What follows is a table of 7 point defects in crystals that contain gallium with their change in volume per atom and distance to the site's neighbours, each value calculated with PET-OMat-S in UPET 0.3.1.

```
crystal,crystal structure,defect,change in volume (%),mean distance to neighbours (Å)
GaInS3,Cm,25% Cd,2.71,2.6982
YGa2,P6/mmm,6.25% Sn,1.64,2.5807
GaCuS2,Pmn2_1,12.5% Ge,1.38,2.5620
Sc5GaN6,C2/m,"Zr-doped, cell of 36 atoms",0.52,2.2290
NbGaO4,P2/c,"Ta-doped, cell of 48 atoms",-0.13,2.0138
Al5GaAs6,P3m1,4.17% Si,-0.13,2.4076
Ga2CS,R3m,"Ge-doped, cell of 28 atoms",-0.23,2.0055
```

The distance to the site's neighbours and the change in volume per atom broadly go together here, so that a larger distance to the site's neighbours usually comes with a larger change in volume per atom. An example that does not follow the pattern is Al5GaAs6 with 4.17% Si, whose distance to the site's neighbours of 2.4076 Å exceeds the 2.2290 Å of Zr-doped Sc5GaN6, while the change in volume per atom of Al5GaAs6 with 4.17% Si (-0.13 %) is smaller than that of Zr-doped Sc5GaN6 (0.52 %).